Listed below are 8 point defects in crystals that contain hafnium and their change in volume per atom and distance to the site's neighbours, each computed in MACE with MACE-MPA-0.

| crystal | crystal structure | defect | change in volume (%) | mean distance to neighbours (Å) |
|---|---|---|---|---|
| Hf3Ti2CN4 | R3m | 16.7% Pb | 5.37 | 2.5160 |
| HfCu2P2 | P-3m1 | Te-doped, cell of 30 atoms | 3.11 | 2.7911 |
| HfN | zinc blende | O-doped, cell of 32 atoms | 0.59 | 2.0547 |
| ZrHfS3O | Amm2 | F-doped, cell of 24 atoms | 1.06 | 2.3649 |
| Sr2HfTiO6 | I4/m | 16.7% N | 2.08 | 2.0313 |
| HfSi3O8 | P2/m | 6.25% N | 0.70 | 1.9245 |
| Hf2CuSb3 | P-4m2 | Pb-doped, cell of 24 atoms | 2.85 | 2.9937 |
| HfTiGe2O8 | I-4m2 | Ga-doped, cell of 24 atoms | 0.92 | 1.8575 |

Of the crystals listed, Hf3Ti2CN4 with 16.7% Pb has the largest change in volume per atom, 5.37 %, and O-doped HfN has the smallest change in volume per atom, 0.59 %. In general, the distance to the site's neighbours is larger where the change in volume per atom is larger. A counterexample is Hf3Ti2CN4 with 16.7% Pb, whose change in volume per atom (5.37 %) is larger than that of Pb-doped Hf2CuSb3 (2.85 %) but whose distance to the site's neighbours (2.5160 Å) is smaller than the value for Pb-doped Hf2CuSb3 (2.9937 Å). A mean change in volume per atom of 1.19 % is obtained for the 4 crystals that contain oxygen, compared with 2.98 % for the others.